We calculate the mean nearest-neighbour distance, density and formation energy of 13 crystals of space group Cm that contain sulfur with SevenNet-l3i5, using SevenNet 0.13.0, and collect the results in the table below. The formula alone fixes the mean atomic mass, so this column does not come from the calculations.

| crystal | mean nearest-neighbour distance (Å) | density (g/cm³) | mean atomic mass (u) | formation energy (eV/atom) |
|---|---|---|---|---|
| Ge2As2Te4S | 2.64 | 5.53 | 93.1 | -0.04 |
| Hf5SN5O | 2.20 | 10.63 | 84.2 | -1.85 |
| Hg4TeSeS2 | 2.65 | 7.36 | 134.1 | -0.14 |
| Cd6Te3Se2S | 2.70 | 5.33 | 103.9 | -0.53 |
| Mg3ZnS4 | 2.41 | 2.47 | 33.3 | -1.26 |
| Mg3Cd3Se2S4 | 2.67 | 4.71 | 58.0 | -0.90 |
| Ge2Bi2Te4S | 2.74 | 6.08 | 122.9 | -0.13 |
| Zn4Te2SeS | 2.48 | 5.10 | 78.5 | -0.59 |
| Na4SiGeS4O2 | 2.15 | 2.30 | 29.4 | -1.34 |
| HfSnS3O | 2.26 | 5.31 | 68.2 | -1.23 |
| Hf2Si2SO7 | 1.75 | 6.12 | 46.4 | -2.78 |
| Cr5Te3S5 | 2.45 | 5.21 | 61.8 | -0.49 |
| HfTi3S8 | 2.35 | 3.86 | 48.2 | -1.22 |

- Ge2Bi2Te4S has the largest mean nearest-neighbour distance in the table, 2.74 Å, and Hf2Si2SO7 has the smallest, 1.75 Å.
- In general, a higher formation energy goes with a larger mean nearest-neighbour distance in this table.
- The tendency breaks for Ge2As2Te4S and Cd6Te3Se2S. With -0.04 eV/atom against -0.53 eV/atom, the formation energy of Ge2As2Te4S is higher, yet its mean nearest-neighbour distance (2.64 Å) is smaller than that of Cd6Te3Se2S (2.70 Å).